## Calculated density of states near the Fermi level and Fermi velocity across crystals of space group R-3m

Calculations with PBE in VASP supply the density of states near the Fermi level and Fermi velocity of 10 crystals of space group R-3m, which the following table sets side by side. Before these calculations, LDA relaxes the crystal structures. One column, the mean atomic mass, stands apart: the formula determines it, not the calculations.

| crystal | DOS within 0.2 eV of the Fermi level (states/eV per atom) | mean atomic mass (u) | mean Fermi velocity (×10⁵ m/s) |
|---|---|---|---|
| ZnCu | 0.27 | 64.46 | 11.5 |
| TiWC2 | 0.30 | 63.93 | 6.2 |
| TaNbC2 | 0.32 | 74.47 | 7.7 |
| ZnPd | 0.36 | 85.90 | 8.2 |
| TaWC2 | 0.37 | 97.20 | 7.6 |
| TaVC2 | 0.39 | 63.98 | 5.1 |
| TaMoC2 | 0.42 | 75.23 | 6.0 |
| TaCrC2 | 0.54 | 64.24 | 3.6 |
| Mo2N | 0.56 | 68.64 | 4.2 |
| NiPd | 1.49 | 82.56 | 3.0 |

Where the Fermi velocity is higher, the density of states near the Fermi level tends to be lower. Compare ZnPd with TiWC2. The Fermi velocity is higher for ZnPd, 8.2 ×10⁵ m/s against 6.2 ×10⁵ m/s, and still the density of states near the Fermi level of ZnPd is higher: 0.36 states/eV per atom against 0.30 states/eV per atom. Each step down the group brings a smaller value of the density of states near the Fermi level: TaCrC2 0.54 states/eV per atom, TaMoC2 0.42 states/eV per atom, TaWC2 0.37 states/eV per atom.